# Table of defect formation energy, maximum shift of a host atom and outward shift of the neighbours: point defects in crystals that contain hydrogen

For 9 point defects in crystals that contain hydrogen we calculated the defect formation energy, maximum shift of a host atom and outward shift of the neighbours with rev-vdW-DF2 in VASP. The values are set out in the following table.

| crystal | crystal structure | defect | defect formation energy (eV) | max. shift of a host atom (Å) | mean outward shift of neighbours (Å) |
|---|---|---|---|---|---|
| H6C6Br3N | P2_1/m | H vacancy (site 3 of 5), cell of 31 atoms | 2.8 | 0.1 | 0.08 |
| AlHO2 | Cmc2_1 | Al vacancy, cell of 31 atoms | 12.7 | 0.2 | 0.15 |
| Mg3H4O5 | P-3m1 | Mg vacancy (site 2 of 2), cell of 47 atoms | 9.8 | 0.3 | 0.17 |
| Mg2H2O3 | P-3m1 | H vacancy, cell of 27 atoms | 2.7 | 0.3 | 0.08 |
| MnH2O2 | C2/m | H vacancy, cell of 29 atoms | 0.2 | 0.5 | 0.13 |
| As3H5O10 | P-1 | O vacancy (site 2 of 5), cell of 35 atoms | 2.8 | 1.0 | -0.94 |
| NiH2O2 | P-3m1 | O vacancy, +0.75% biaxial strain in the (0001) plane, cell of 44 atoms | 3.4 | 1.1 | -1.05 |
| ZnCdH4O4 | P2/m | O vacancy (3-fold site), cell of 29 atoms | 3.2 | 1.1 | -0.89 |
| CdH2O2 | P-3m1 | O vacancy, cell of 29 atoms | 3.5 | 1.2 | -1.18 |

Broadly, maximum shift of a host atom and outward shift of the neighbours move in opposite directions: where the maximum shift of a host atom is larger, the outward shift of the neighbours is usually smaller. Compare the Mg vacancy in Mg3H4O5 with the H vacancy in H6C6Br3N: maximum shift of a host atom 0.3 Å against 0.1 Å, outward shift of the neighbours 0.17 Å against 0.08 Å. Here the larger maximum shift of a host atom comes with a larger outward shift of the neighbours, contrary to the tendency. The largest outward shift of the neighbours belongs to the Mg vacancy in Mg3H4O5 (0.17 Å) and the smallest to the O vacancy in CdH2O2 (-1.18 Å). The defects are neutral, and their energies are for atoms exchanged with the pure elements.